## Calculated shear modulus, transverse speed of sound, Poisson's ratio and elastic constant C44 for crystals of two elements

For 9 crystals of two elements, the shear modulus, transverse speed of sound, Poisson's ratio and elastic constant C44 were calculated with PET-OMat-S. The calculations were done in UPET. The table shows the results.

| crystal | shear modulus (GPa) | transverse speed of sound (km/s) | Poisson's ratio | C44 (GPa) |
|---|---|---|---|---|
| PtMo3 (Pm-3n) | 75.74 | 2.432 | 0.3610 | 57.53 |
| La3Al (Cu3Au type) | 18.25 | 1.748 | 0.2808 | 25.17 |
| Mn2Al (I4/mmm) | 130.23 | 4.446 | 0.2366 | 173.66 |
| Nb5W2 (I4/mmm) | 28.75 | 1.601 | 0.4313 | 12.75 |
| Nb2Mo3 (R-3m) | 77.28 | 2.864 | 0.3432 | 95.18 |
| NbCo3 (Cu3Au type) | 109.03 | 3.433 | 0.2691 | 148.43 |
| SrAl2 (cubic Laves) | 45.14 | 3.693 | 0.1404 | 50.43 |
| CoSi (P2_13) | 116.12 | 4.178 | 0.2737 | 122.00 |
| RuW7 (P-4m2) | 109.04 | 2.474 | 0.3267 | 81.70 |

Most crystals with a higher elastic constant C44 also show a higher transverse speed of sound. This does not have to hold for every pair. Comparing Nb2Mo3 and SrAl2 shows an exception. The elastic constant C44 is higher for Nb2Mo3 (95.18 GPa) than for SrAl2 (50.43 GPa). The transverse speed of sound, however, is lower for Nb2Mo3 (2.864 km/s) than for SrAl2 (3.693 km/s). The transverse speed of sound ranges from 1.601 km/s for Nb5W2 to 4.446 km/s for Mn2Al.